Crystals of four elements, calculated formation energy and density of states near the Fermi level

Below are 14 crystals of four elements with their formation energy and density of states near the Fermi level. Each value was computed in the unnamed plane-wave code at the r2SCAN level.

```
crystal              formation energy (eV/atom)  DOS within 0.2 eV of the Fermi level (states/eV per atom)
Si3Ge2Sn2C3 (R3m)                          0.44                                                      0.075
Nb2WCN2 (P3m1)                            -0.89                                                      0.143
Ca4Bi2PN (Amm2)                           -0.89                                                      0.178
NiPdSiGe (Pmc2_1)                         -0.39                                                      0.254
TaWMoP3 (P-6)                             -0.72                                                      0.301
TiAlBi2O6 (R-3)                           -2.19                                                      0.301
MgZn3P2S (P4/mmm)                         -0.19                                                      0.323
TaWSi2C4 (P3m1)                            0.05                                                      0.359
Zr2Pt3Ir3B2 (P4mm)                        -0.69                                                      0.376
InAu2PdSb (P3m1)                          -0.15                                                      0.404
TaWMoC2 (R3m)                             -0.15                                                      0.481
HfTi2TaSi4 (Pmmm)                         -0.42                                                      0.529
Ni4CuSn2Sb (I4/mmm)                        0.28                                                      0.614
ZrTiW2N2 (Amm2)                           -0.72                                                      0.639
```

The formation energy spans from -2.19 eV/atom for TiAlBi2O6 to 0.44 eV/atom for Si3Ge2Sn2C3. Sorting by density of states near the Fermi level does not sort the formation energy in any clear way. Among the 3 crystals that contain titanium, the mean formation energy is -1.11 eV/atom. Among the others it is -0.30 eV/atom.